For 12 films with (11-20) faces, the work function and density of states near the Fermi level given here were computed with LDA, using GPAW 26.7.0. Structural relaxation was done separately, with r2SCAN, prior to the calculations reported here.

\begin{tabular}{lrrrr}
\hline
crystal & crystal structure & film & work function (eV) & DOS within 0.2 eV of the Fermi level (states/eV per atom) \\
\hline
NbP(11-20) & WC type & 8.2 Å & 4.34 & 0.552 \\
HfB2(11-20) & P6/mmm & 6.3 Å & 4.51 & 0.367 \\
ZrTi2(11-20) & P-6m2 & 4.7 Å & 3.74 & 1.586 \\
HfBe2(11-20) & P6/mmm & 9.4 Å & 4.40 & 0.960 \\
SrAl2GaAs(11-20) & P3m1 & 6.4 Å & 3.93 & 0.465 \\
TaB2(11-20) & P6/mmm & 6.2 Å & 5.15 & 0.227 \\
BaAlSi(11-20) & P-6m2 & 10.7 Å & 3.28 & 0.632 \\
TaNbC(11-20) & P3m1 & 7.8 Å & 3.83 & 0.619 \\
AlCu(11-20) & WC type & 4.1 Å & 4.61 & 0.436 \\
Si3C(11-20) & P3m1 & 10.1 Å & 4.76 & 0.144 \\
ScAuSi(11-20) & P-6m2 & 8.4 Å & 4.53 & 0.564 \\
MoP(11-20) & WC type & 4.8 Å & 4.99 & 0.419 \\
\hline
\end{tabular}

The density of states near the Fermi level ranges from 0.144 states/eV per atom for Si3C(11-20) to 1.586 states/eV per atom for ZrTi2(11-20). The work function and the density of states near the Fermi level largely move against each other, and a lower density of states near the Fermi level is found mostly among the crystals whose work function is larger. Not every pair follows it, however. For HfBe2(11-20) the work function is 4.40 eV and for SrAl2GaAs(11-20) it is 3.93 eV, so HfBe2(11-20) has the larger work function, but its density of states near the Fermi level of 0.960 states/eV per atom is higher than the 0.465 states/eV per atom found for SrAl2GaAs(11-20).